This table collects calculated minimum direct gap and formation energy for 10 crystals that contain gallium. The calculations were carried out in VASP with PBEsol. The column for mean atomic mass follows from the formula alone and did not need any calculation.

```
crystal       structure  minimum direct gap (eV)  formation energy (eV/atom)  mean atomic mass (u)
GaInN2             Cmmm                    0.478                      0.0418                    53
Ga7SbAs6          I-4m2                    0.159                     -0.2704                    76
Ga5As4P           I-4m2                    0.670                     -0.3254                    68
Ga2SeS2              Cc                    1.078                     -0.6328                    57
SrGa2Te4           Cccm                    0.433                     -0.7177                   105
Cs2GaInSe4        I-42m                    1.861                     -0.9048                    96
Mg2GaAgS4         I-42m                    2.074                     -0.9720                    44
Cs2Ga2Br3Cl3       Fmm2                    1.627                     -1.3858                    75
Li3GaO3             R32                    2.200                     -1.6944                    20
La3Lu3Ga2O10       Fmm2                    0.823                     -2.9162                    69
```

Looking at the minimum direct gap, the two ends of the range are Li3GaO3 at 2.200 eV and Ga7SbAs6 at 0.159 eV. Broadly speaking, the formation energy falls as the minimum direct gap rises, though there are some exceptions. One exception concerns Cs2GaInSe4 and La3Lu3Ga2O10. The minimum direct gap is larger for Cs2GaInSe4 (1.861 eV) than for La3Lu3Ga2O10 (0.823 eV), while the formation energy of Cs2GaInSe4, at -0.9048 eV/atom, is higher than that of La3Lu3Ga2O10, at -2.9162 eV/atom. This type of calculation does not establish that every crystal listed can be made. Some of them exist only on paper.